Computed formation energy, volume per atom and maximum zone-centre phonon frequency without LO shift for crystals that contain titanium

With PET-OMat-S in UPET, the formation energy, volume per atom and maximum zone-centre phonon frequency without LO shift were calculated for 13 crystals that contain titanium, and the table collects the results.

```
crystal      structure  formation energy (eV/atom)  volume per atom (Å³)  max. phonon at Γ, no LO shift (cm⁻¹)
HfTiB2          Pmn2_1                     -0.7572                11.857                                   718
Ti3V5C4           P3m1                     -0.4446                11.610                                   677
Ti5C2N3           C2/m                     -1.4538                 9.841                                   652
TiNbInC          P-6m2                     -0.5933                15.628                                   637
TiNb4N5           C2/m                     -1.1080                10.788                                   619
Ti2Nb3N5        I4/mmm                     -1.2667                10.527                                   557
Ti2MoN3           Immm                     -1.2622                 9.761                                   535
HfTi2Ni2Si3         Pm                     -0.4754                14.678                                   469
TiBeCdPb2       P4/nmm                      0.3466                24.228                                   439
Ti3TaSi4          Pmmm                     -0.4573                15.035                                   381
Ti4Al7Rh          Pmmm                     -0.4903                15.667                                   352
Ti2AlPt         I4/mmm                     -0.6873                15.726                                   333
Ti2CuMo        Heusler                     -0.1153                15.092                                   236
```

Of the crystals listed, TiBeCdPb2 has the largest volume per atom, at 24.228 Å³, and Ti2MoN3 the smallest volume per atom, at 9.761 Å³. Crystals with a higher formation energy tend to have a larger volume per atom as well. A counterexample is Ti3V5C4, whose formation energy of -0.4446 eV/atom is higher than the -0.6873 eV/atom of Ti2AlPt, while its volume per atom, 11.610 Å³, is smaller than the 15.726 Å³ found for Ti2AlPt. The mean volume per atom is 10.229 Å³ for the 4 crystals that contain nitrogen and 15.502 Å³ for all others.